The following table summarizes the change in volume per atom and distance to the site's neighbours of 6 antimony-doped crystals, as calculated with SevenNet at the SevenNet-l3i5 level.

\begin{tabular}{lrrrr}
\hline
crystal & crystal structure & defect & change in volume (\%) & mean distance to neighbours (Å) \\
\hline
Li6LaYBi4 & P2/m & Sb-doped, cell of 24 atoms & -0.8 & 3.07 \\
SiGe3O8 & P2 & Sb-doped, cell of 24 atoms & 4.5 & 2.01 \\
Si3Ge7 & R3m & Sb-doped, cell of 30 atoms & 1.6 & 2.66 \\
SiGe & zinc blende & Sb-doped, cell of 32 atoms & 1.3 & 2.59 \\
SiO2 & R32 & Sb-doped, cell of 27 atoms & 5.0 & 1.99 \\
Sn2Pb4Te5Se & P3m1 & Sb-doped, cell of 36 atoms & 0.0 & 3.07 \\
\hline
\end{tabular}

- Among the crystals considered, Sb-doped SiO2 has the largest change in volume per atom, at 5.0 %, while the smallest change in volume per atom, −0.8 %, is obtained for Sb-doped Li6LaYBi4.
- A larger distance to the site's neighbours is generally accompanied by a smaller change in volume per atom, although the trend is not strict.
- Contrary to this tendency, Sb-doped Si3Ge7 has a larger distance to the site's neighbours than Sb-doped SiGe (2.66 Å against 2.59 Å), while its change in volume per atom is larger (1.6 % against 1.3 %).